The values in the table are not measured but calculated: density and volume per atom for 10 crystals of space group Cm that contain hydrogen, obtained with PBE in VASP 6.6.1. The mean atomic mass in the table is simply derived from the formula of each crystal.

```
crystal  density (g/cm³)  volume per atom (Å³)  mean atomic mass (u)
W4HS8                6.3                 20.24                  76.4
Na3TeH               3.0                 21.62                  39.5
RbH2                 2.3                 21.20                  29.2
BaAlH6               2.4                 14.81                  21.3
ZrH5                 3.9                  6.75                  16.0
MoH6                 3.1                  7.87                  14.6
NaH                  1.4                 14.20                  12.0
NaBe5H               1.3                 12.88                   9.9
Li3H2                0.6                 12.60                   4.6
LiBH3                1.0                  6.97                   4.2
```

On the whole, a larger volume per atom goes with a higher mean atomic mass in this table. A case that runs against it is NaBe5H, whose volume per atom of 12.88 Å³ exceeds the 6.75 Å³ of ZrH5, while its mean atomic mass of 9.9 u is lower than the value for ZrH5, 16.0 u.